Computed elastic constant C12, volume per atom and density of selected crystals of three elements

We report calculated elastic constant C12, volume per atom and density for 14 crystals of three elements. Calculations used PBE+D3 in CP2K.

| crystal | structure | C12 (GPa) | volume per atom (Å³) | density (g/cm³) |
|---|---|---|---|---|
| LuBiO3 | P3m1 | 132 | 14.41 | 9.954 |
| LaLuO3 | P3m1 | 145 | 14.66 | 8.199 |
| B4SbAs3 | P-43m | 59 | 14.87 | 5.441 |
| SiSnC2 | P6_3mc | 84 | 13.31 | 5.326 |
| BiSb3S6 | R3m | 26 | 24.88 | 5.116 |
| ZnSiN2 | R3m | 107 | 10.65 | 4.736 |
| LiAgS | half-Heusler | 46 | 17.17 | 4.734 |
| Mg3ZnSe4 | Pm-3m | 36 | 20.48 | 4.603 |
| GaInS2 | R3m | 26 | 24.19 | 4.267 |
| Al3Sb2As | I-4m2 | 22 | 27.50 | 4.019 |
| Ca4SbAs | I4mm | 16 | 29.14 | 3.391 |
| Al2SeS | R3m | 26 | 23.40 | 2.927 |
| Al3AsP2 | P3m1 | 49 | 21.41 | 2.815 |
| K4HF3 | P4/mmm | 21 | 19.85 | 2.242 |

The data show a general trend of volume per atom falling with increasing elastic constant C12. BiSb3S6 deviates from this trend: its elastic constant C12 (26 GPa) exceeds that of K4HF3 (21 GPa), yet its volume per atom (24.88 Å³) is larger than that of K4HF3 (19.85 Å³). A further deviation occurs for LaLuO3 and SiSnC2. With elastic constant C12 values of 145 GPa and 84 GPa, LaLuO3 has the higher elastic constant C12, yet its volume per atom (14.66 Å³) is larger than that of SiSnC2 (13.31 Å³).